# Computed volume per atom, Young's modulus, effective electron mass and elastic constant C33 across crystals of four elements

Using Quantum ESPRESSO with PBEsol, we calculated the volume per atom, Young's modulus, effective electron mass and elastic constant C33 of 9 crystals of four elements. The results are tabulated here.

| crystal | volume per atom (Å³) | Young's modulus (GPa) | electron mass (mₑ) | C33 (GPa) |
|---|---|---|---|---|
| Al2GaBN4 (I-42m) | 9.36 | 362.8 | 0.385 | 344.7 |
| Y2ScInN4 (R3m) | 13.04 | 269.1 | 0.368 | 340.5 |
| ZrTiPb2O6 (P4/mmm) | 13.10 | 229.9 | 0.270 | 315.0 |
| Al3Ga2As3P2 (R3m) | 21.78 | 110.5 | 0.333 | 153.1 |
| Ca4SbAsO (I4mm) | 23.64 | 91.0 | 0.231 | 86.4 |
| Zn3HgSeS3 (P3m1) | 21.41 | 69.2 | 0.102 | 134.0 |
| MgZnCdS3 (P3m1) | 22.12 | 56.3 | 0.179 | 113.1 |
| ZnAlInSe4 (I-4) | 24.83 | 54.9 | 0.137 | 56.3 |
| LiGeBSe4 (I-4) | 22.06 | 44.6 | 0.654 | 49.6 |

Where the Young's modulus is higher, the elastic constant C33 is usually higher too. For Ca4SbAsO and Zn3HgSeS3, the trend is reversed: 91.0 GPa against 69.2 GPa in Young's modulus, but 86.4 GPa against 134.0 GPa in elastic constant C33, so the elastic constant C33 of Ca4SbAsO is lower. Crystals that contain selenium (3 in total) have a mean elastic constant C33 of 80.0 GPa, against 225.5 GPa for the others. The highest elastic constant C33 in the table belongs to Al2GaBN4 (344.7 GPa), the lowest to LiGeBSe4 (49.6 GPa).